Here we have 14 films that contain barium, and for each of them the mean nearest-neighbour distance, work function and surface energy as calculated with PBEsol. The calculations were run in the unnamed code.

\begin{tabular}{lrrrrr}
\hline
crystal & crystal structure & film & mean nearest-neighbour distance (Å) & work function (eV) & surface energy (J/m²) \\
\hline
BaMn2P2(101) & I4/mmm & 10.8 Å & 2.42 & 3.96 & 1.40 \\
BaSrRh4Ge4(010) & C2/m & 6.3 Å & 2.57 & 3.67 & 1.37 \\
BaPt4Si4(100) & I4/m & 8.4 Å & 2.45 & 4.26 & 1.36 \\
BaCo2Ge2(100) & I4/mmm & 5.9 Å & 2.44 & 3.35 & 1.23 \\
BaZn2P2(100) & I4/mmm & 5.9 Å & 2.53 & 3.76 & 0.99 \\
Ba2LuCu3O6(101) & P4/mmm & 7.2 Å & 2.01 & 3.37 & 0.90 \\
BaSi2(001) & P4\_332 & 11.7 Å & 2.67 & 3.29 & 0.85 \\
BaCu2As2(100) & I4/mmm & 8.4 Å & 2.56 & 4.16 & 0.73 \\
BaAgBi(11-20) & P6\_3/mmc & 7.4 Å & 3.00 & 3.64 & 0.71 \\
BaZnPdSb2(110) & P4/nmm & 4.8 Å & 2.79 & 3.54 & 0.71 \\
BaAlGeF(101) & P4/nmm & 7.7 Å & 2.51 & 2.28 & 0.71 \\
Ba2SrPt3Sb3(10-10) & R32 & 4.5 Å & 2.76 & 3.16 & 0.63 \\
Ba2MoO4(001) & I4/mmm & 20.2 Å & 2.21 & 1.03 & 0.49 \\
K5Ba2Sb3(100) & I4/mmm & 8.7 Å & 3.49 & 2.54 & 0.35 \\
\hline
\end{tabular}

- Of all the crystals listed, BaMn2P2(101) has the highest surface energy (1.40 J/m²) and K5Ba2Sb3(100) the lowest (0.35 J/m²).
- There is a tendency here: where the work function is larger, the surface energy is mostly higher as well.
- BaCu2As2(100) does not fit this tendency: its work function is larger than that of BaCo2Ge2(100) (4.16 eV against 3.35 eV), yet its surface energy is lower (0.73 J/m² against 1.23 J/m²).
- Averaged over the 3 crystals that contain antimony, the surface energy comes to 0.56 J/m². For the remaining crystals the mean is 0.98 J/m².
- With work functions of 3.67 eV and 3.64 eV, BaSrRh4Ge4(010) and BaAgBi(11-20) are nearly level, whereas their surface energies of 1.37 J/m² and 0.71 J/m² are not.